For 16 point defects in crystals that contain carbon, change in volume per atom and substitution energy were calculated with UPET 0.3.1 at the PET-OMAD-S level, and the results are collected below.

```
crystal     crystal structure                      defect  change in volume (%)  substitution energy (eV)
Sc2C                CdI2 type  Nb-doped, cell of 27 atoms                -1.982                    -0.025
MgSc6CdC2               Fm-3m  Ga-doped, cell of 40 atoms                -0.999                    -1.742
Ti2GaC               P6_3/mmc  Si-doped, cell of 32 atoms                -0.768                    -0.258
Ti2CN                    R-3m   V-doped, cell of 28 atoms                -0.724                     1.239
Ti3NbAl2C2               P3m1   N-doped, cell of 32 atoms                -0.664                    -2.337
TaC                 rock salt  Rh-doped, cell of 32 atoms                -0.614                     3.842
ZrNb3C4                  R-3m  Hf-doped, cell of 32 atoms                -0.237                    -0.113
Ti3SiC2              P6_3/mmc  As-doped, cell of 48 atoms                 0.159                    -0.357
Al3InC3                 P-6m2  Tl-doped, cell of 28 atoms                 0.261                     0.377
Si6GeC5                  Pmm2  Ga-doped, cell of 48 atoms                 0.644                     0.819
WMoSi4C6                 P3m1  Al-doped, cell of 48 atoms                 0.787                     0.827
SiC               zinc blende  Ge-doped, cell of 32 atoms                 0.882                     1.370
Ta3NbC4                  Cmmm  Pb-doped, cell of 32 atoms                 2.231                     7.441
Si3GeSnC3                P3m1  In-doped, cell of 32 atoms                 2.539                     0.617
ZrTiCN                    R3m  Si-doped, cell of 28 atoms                 3.945                     3.132
LiBC                 P6_3/mmc  Cd-doped, cell of 54 atoms                 4.004                     7.721
```

Crystals with a higher substitution energy mostly have a larger change in volume per atom as well, though not in every case. The trend does not hold for Rh-doped TaC and In-doped Si3GeSnC3. Although Rh-doped TaC has the higher substitution energy (3.842 eV against 0.617 eV), its change in volume per atom is smaller: -0.614 % against 2.539 %. For change in volume per atom, the range runs from -1.982 % for Nb-doped Sc2C up to 4.004 % for Cd-doped LiBC.